We computed band gaps with PBEsol in GPAW for 13 crystals of space group P4mm that contain oxygen, and the table gives the results. The formula alone gives the mean atomic mass, so that column does not depend on the calculations.

```
crystal       mean atomic mass (u)  band gap (eV)
CaTi2SnO6                     35.1          1.061
SrTi2SnO6                     39.8          1.235
TaNb2PO10                     39.8          0.432
KLaTiRuO6                     42.3          0.000
TaNb2AsO10                    43.0          0.915
Ba2SrTi3O9                    43.3          1.828
K2TaNbO6                      44.8          1.581
TaNb2SbO10                    46.3          1.038
BaSrTiSnO6                    48.8          1.903
CaSn3Pb2O9                    63.6          1.279
ZrNbPb2O6                     69.5          0.000
CuBiO2                        76.1          0.000
LaLuCu2Te2O2                  91.0          1.179
```

Sorting the table by mean atomic mass does not bring the band gap into any clear order.